### Films that contain nickel: work function and density of states near the Fermi level

Calculated values of work function and density of states near the Fermi level are tabulated for 11 films that contain nickel. The method is r2SCAN and the program VASP. All structures were first relaxed using PBE.

| crystal | crystal structure | film | work function (eV) | DOS within 0.2 eV of the Fermi level (states/eV per atom) |
|---|---|---|---|---|
| LaNiC2(010) | Amm2 | 6.9 Å | 3.385 | 0.538 |
| Ni2Ge(010) | Pnma | 5.8 Å | 4.833 | 0.713 |
| La2InNi2(101) | P4/mbm | 6.9 Å | 2.953 | 0.626 |
| Ta2Ni(101) | I4/mcm | 3.8 Å | 4.252 | 1.188 |
| NiSi(001) | Pnma | 11.2 Å | 4.525 | 0.385 |
| Al2Ni3Sb2(010) | Cm | 5.9 Å | 4.786 | 0.544 |
| NiAsSe(001) | P2_13 | 8.8 Å | 4.942 | 0.468 |
| MnNiAs(110) | half-Heusler | 6.0 Å | 4.486 | 0.398 |
| Al2NiCu(110) | P4/mmm | 4.1 Å | 4.774 | 0.353 |
| AlNi(10-10) | R-3m | 3.9 Å | 4.505 | 0.652 |
| LaNi2P2(100) | I4/mmm | 8.0 Å | 3.931 | 0.649 |

The extremes of density of states near the Fermi level are Ta2Ni(101) with 1.188 states/eV per atom and Al2NiCu(110) with 0.353 states/eV per atom. No clear link between the work function and the density of states near the Fermi level can be seen here. Ni2Ge(010) and Al2NiCu(110) have nearly the same work function (4.833 eV and 4.774 eV) but clearly different densities of states near the Fermi level (0.713 states/eV per atom and 0.353 states/eV per atom).